This table holds the minimum direct gaps that I calculated for 11 crystals that contain sulfur. The calculations were done with LDA (VWN) in FLEUR. For the structures, I used those obtained earlier by relaxation with HSE06. I derived the mean atomic mass from each formula. It is not a calculated result.

```
crystal	minimum direct gap (eV)	mean atomic mass (u)
Pb2SeS (P4/mmm)	0.2	131
HgPb2SeS2 (P-3m1)	0.6	126
CdPb2SeS2 (P-3m1)	0.7	112
MgPb2SeS2 (P-3m1)	0.7	97
CdS (zinc blende)	0.8	72
SnS (Pnma)	1.1	75
Bi2SO2 (Pnnm)	1.2	96
ScInS2 (R3m)	1.4	56
ZnS (P6_3mc)	1.8	49
YInS2 (R3m)	1.9	67
Ba3Se2S (Immm)	2.1	100
```

The largest minimum direct gap in the table belongs to Ba3Se2S (2.1 eV), the smallest to Pb2SeS (0.2 eV). On the whole, a larger minimum direct gap goes with a lower mean atomic mass in this table.

An exception is Ba3Se2S: its minimum direct gap (2.1 eV) is larger than that of CdS (0.8 eV), yet its mean atomic mass (100 u) is higher than that of CdS (72 u). Averaged over the 4 crystals that contain lead, the minimum direct gap is 0.5 eV, against 1.5 eV for the remaining ones.

I note that calculations like these cannot tell which of the crystals can be made. Some of them exist only on paper.